# Computed band gaps for a set of crystals that contain sulfur

The table below lists the band gaps of 9 crystals that contain sulfur, calculated with GLLB-SC in GPAW. The geometries used here were obtained from an earlier relaxation with PBE+D3(BJ). Note on the mean atomic mass: it follows from the composition and is not an output of the calculations.

| crystal | structure | mean atomic mass (u) | band gap (eV) |
|---|---|---|---|
| PtSnSeS3 | Pm | 81.5 | 0.84 |
| PtS2 | P6_3mc | 86.4 | 0.89 |
| WMoTeS3 | Pmn2_1 | 83.9 | 1.06 |
| Hf2SeS3 | P3m1 | 88.7 | 1.25 |
| GaIn3Se2S2 | P3m1 | 79.5 | 1.29 |
| WS3 | P-42_1m | 70.0 | 1.34 |
| SeS2 | C2 | 47.7 | 2.25 |
| GaS | R-3m | 50.9 | 2.53 |
| As2S3 | P2_1/c | 49.2 | 2.62 |

- At 2.62 eV, the band gap of As2S3 is the largest in the set. At the other end, PtSnSeS3 has a band gap of 0.84 eV.
- On the whole, the band gap tends to fall as the mean atomic mass rises.
- Compare Hf2SeS3 with PtSnSeS3: the former has the higher mean atomic mass, at 88.7 u against 81.5 u, but its band gap of 1.25 eV is larger than the 0.84 eV of PtSnSeS3.